Below are the Fermi velocity and elastic constant C12 of 9 crystals with the fcc structure. These were computed, not measured. We used optB88-vdW as run in VASP.

```
crystal  mean Fermi velocity (×10⁵ m/s)  C12 (GPa)
Cu                                 11.2      123.3
Zr                                  4.9       81.3
Au                                 13.3      137.4
Pd                                  2.8      159.6
Hf                                  4.7       87.6
Ag                                 14.1       88.0
Ni                                  2.7      161.9
Al                                 14.5       58.3
Pt                                  4.0      220.6
```

The highest Fermi velocity belonged to Al. It came to 14.5 ×10⁵ m/s. The lowest belonged to Ni, at 2.7 ×10⁵ m/s. A higher elastic constant C12 generally went with a lower Fermi velocity. This was a tendency, not a strict rule. The tendency failed for Au and Hf. Au had a higher elastic constant C12 (137.4 GPa against 87.6 GPa). But its Fermi velocity of 13.3 ×10⁵ m/s was higher than the 4.7 ×10⁵ m/s of Hf. The elastic constant C12 was almost equal for Hf (87.6 GPa) and Ag (88.0 GPa). The Fermi velocity was not: 4.7 ×10⁵ m/s and 14.1 ×10⁵ m/s.